### Table of lattice thermal conductivity at 300 K and volume per atom for crystals with the zinc-blende structure

Calculated with PET-OMat-S+D3(BJ) in UPET 0.3.1: lattice thermal conductivity at 300 K and volume per atom for 9 crystals with the zinc-blende structure.

```
crystal  lattice thermal conductivity at 300 K (W/(m K))  volume per atom (Å³)
HgS                                                  1.4                25.939
GaAs                                                35.2                22.968
InP                                                 66.3                25.567
AlAs                                                76.2                22.786
AlP                                                 95.7                20.261
GaP                                                111.3                20.179
SiC                                                481.4                10.255
BN                                                 800.1                 5.850
BAs                                               1072.9                13.584
```

Of all entries, HgS has the largest volume per atom, 25.939 Å³, and BN the smallest volume per atom, 5.850 Å³. On the whole, lattice thermal conductivity at 300 K runs against volume per atom: the larger the volume per atom, the lower the lattice thermal conductivity at 300 K, with exceptions. Compare InP and GaAs. InP has a larger volume per atom (25.567 Å³ vs 22.968 Å³), but its lattice thermal conductivity at 300 K is higher: 66.3 W/(m K) vs 35.2 W/(m K). AlP 20.261 Å³, GaP 20.179 Å³, InP 25.567 Å³: going down the group, volume per atom shows no steady trend.